Crystals that contain carbon compared by mean nearest-neighbour distance, density and minimum direct gap

Using the unnamed code with r2SCAN+D3(BJ)-ATM, mean nearest-neighbour distance, density and minimum direct gap were calculated for 8 crystals that contain carbon. The table gives the results. Mean atomic masses come from the formulas, not from the calculations.

| crystal | mean nearest-neighbour distance (Å) | mean atomic mass (u) | density (g/cm³) | minimum direct gap (eV) |
|---|---|---|---|---|
| H3C8NOF2 (P2_1/c) | 1.2209 | 11.1 | 1.83 | 1.112 |
| HC2N3 (Cmc2_1) | 1.3082 | 11.2 | 3.24 | 5.339 |
| CO2 (I-42d) | 1.3897 | 14.7 | 3.24 | 8.971 |
| TeH5C9ClO (P-1) | 1.2871 | 17.2 | 2.34 | 1.060 |
| SnH9C3I (P2_1/m) | 1.2845 | 20.8 | 2.52 | 4.466 |
| BaC2 (C2/m) | 1.8185 | 53.8 | 3.86 | 2.517 |
| Hf2CN4 (P-3m1) | 1.7131 | 60.7 | 8.25 | 3.096 |
| NbBiC2 (P6_3mc) | 2.1210 | 81.5 | 7.02 | 1.435 |

Crystals with a larger mean nearest-neighbour distance mostly have a higher density as well, though not in every case. Compare TeH5C9ClO with SnH9C3I. The mean nearest-neighbour distance of TeH5C9ClO is 1.2871 Å, that of SnH9C3I 1.2845 Å, and yet the density of TeH5C9ClO (2.34 g/cm³) is lower than that of SnH9C3I (2.52 g/cm³). Averaged over the 4 crystals that contain hydrogen, the density is 2.48 g/cm³, against 5.59 g/cm³ for the rest. The density ranges from 1.83 g/cm³ for H3C8NOF2 to 8.25 g/cm³ for Hf2CN4.